Computed volume per atom, longitudinal speed of sound and transverse speed of sound of crystals of space group C2/m

This page collects the volume per atom, longitudinal speed of sound and transverse speed of sound of 7 crystals of space group C2/m, as calculated with PET-MAD-S 1.6 in UPET.

```
crystal    volume per atom (Å³)  longitudinal speed of sound (km/s)  transverse speed of sound (km/s)
HfTiPt2S8                  20.7                                3.56                              2.00
AlGaTe3                    29.1                                3.74                              1.99
Sc4Te3Se                   24.2                                4.56                              2.49
Zr4W3N7                    11.5                                5.16                              2.29
VWGe4                      14.7                                5.80                              3.66
W3Si4Ge2                   13.9                                6.11                              3.84
YScAlN3                    11.6                                7.56                              3.73
```

- The volume per atom ranges from 11.5 Å³ for Zr4W3N7 up to 29.1 Å³ for AlGaTe3.
- A larger volume per atom tends to go with a lower longitudinal speed of sound, although not in every case.
- Comparing W3Si4Ge2 and Zr4W3N7 shows an exception. The volume per atom is larger for W3Si4Ge2 (13.9 Å³) than for Zr4W3N7 (11.5 Å³). The longitudinal speed of sound, however, is higher for W3Si4Ge2 (6.11 km/s) than for Zr4W3N7 (5.16 km/s).
- Zr4W3N7 and YScAlN3 have almost the same volume per atom (11.5 Å³ and 11.6 Å³), but their longitudinal speed of sound differs clearly: 5.16 km/s against 7.56 km/s.
- Taking only the 3 crystals that contain tungsten, the mean volume per atom is 13.4 Å³. For the others it is 21.4 Å³.